The table below lists the elastic constant C11, elastic constant C13, estimated Vickers hardness and c-axis lattice thermal conductivity at 300 K of 9 crystals of space group P3m1 that contain arsenic. I calculate all values with PET-MAD-S 1.6 in UPET.

```
crystal      C11 (GPa)  C13 (GPa)  estimated Vickers hardness (GPa)  c-axis lattice thermal conductivity at 300 K (W/(m K))
Al3Ga3AsP5         147      33.48                               7.1                                                   31.84
Ga3SbAsP           116      29.82                               5.8                                                   17.06
In3SbAsP            88      31.99                               3.6                                                    9.77
Al3Ga3Sb5As         98      24.19                               4.7                                                   17.85
Al2SbAs            102      28.47                               4.9                                                   32.16
Al3SbAsP           114      33.92                               5.4                                                   21.21
GaAlAs2            127      29.12                               6.1                                                   22.30
AlGa5As2P4         138      26.64                               6.9                                                   18.77
Al2BAsP2           173      43.85                               9.1                                                   51.51
```

The elastic constant C11 and the estimated Vickers hardness rank the crystals in exactly the same way. The estimated Vickers hardness is highest for Al2BAsP2, at 9.1 GPa, and lowest for In3SbAsP, at 3.6 GPa. Of the crystals in the table, 5 contain antimony. Their mean estimated Vickers hardness is 4.9 GPa, against 7.3 GPa for the others. The series Al3SbAsP 5.4 GPa, Ga3SbAsP 5.8 GPa, In3SbAsP 3.6 GPa changes one element down a group, yet the estimated Vickers hardness goes up at some steps and down at others.